I calculated the Fermi velocity and mean nearest-neighbour distance of 10 crystals of the CsCl type with PBE in ABINIT and list the results in the table below.

```
crystal  mean Fermi velocity (×10⁵ m/s)  mean nearest-neighbour distance (Å)
MnZn                                2.8                               2.5915
VRu                                 2.9                               2.6040
YNb                                 3.7                               3.1279
ScRu                                5.2                               2.7805
CaCd                                6.9                               3.3316
CaIn                                8.8                               3.3485
LiMg                                9.2                               2.9732
AlPt                               10.0                               2.6757
ZnCu                               12.7                               2.5651
ZnAg                               14.0                               2.7562
```

I find the largest mean nearest-neighbour distance for CaIn and the smallest for ZnCu, at 3.3485 Å and 2.5651 Å respectively. Sorting the crystals by mean nearest-neighbour distance reveals no clear pattern in the Fermi velocity. I find a similar mean nearest-neighbour distance for MnZn and ZnCu, 2.5915 Å against 2.5651 Å, while the Fermi velocity separates them clearly, 2.8 ×10⁵ m/s against 12.7 ×10⁵ m/s.